The table lists the effective hole mass, band gap and effective electron mass of 8 crystals of four elements. All values were calculated with PBEsol+D3(BJ) in Quantum ESPRESSO 7.5. The relaxation of the structures was done beforehand, with PBEsol.

| crystal | hole mass (mₑ) | band gap (eV) | electron mass (mₑ) |
|---|---|---|---|
| Li4Mg4AsP3 (P-43m) | 0.35 | 1.2 | 0.30 |
| Li4Mg4As3P (P-43m) | 0.30 | 1.2 | 0.29 |
| AlBSbP (P3m1) | 0.27 | 0.6 | 0.26 |
| Mg6TeSeS4 (P3m1) | 0.45 | 1.1 | 0.23 |
| Mg4Te2SeS (Cm) | 0.55 | 1.8 | 0.21 |
| Al2GaIn3P6 (P3m1) | 0.25 | 0.8 | 0.13 |
| AlGaInP3 (P3m1) | 0.23 | 1.1 | 0.12 |
| MgCd3Se2S2 (Cmm2) | 0.33 | 1.2 | 0.12 |

There is a trend in the table. Crystals with a larger band gap tend to have a larger effective hole mass. Li4Mg4As3P and Mg6TeSeS4 go against this trend. The band gap of Li4Mg4As3P is larger (1.2 eV against 1.1 eV). But its effective hole mass is smaller (0.30 mₑ against 0.45 mₑ). We split the table into two groups. The 3 crystals that contain sulfur have a mean effective hole mass of 0.44 mₑ. The others average 0.28 mₑ. The largest effective hole mass belongs to Mg4Te2SeS, with 0.55 mₑ. The smallest effective hole mass belongs to AlGaInP3, with 0.23 mₑ.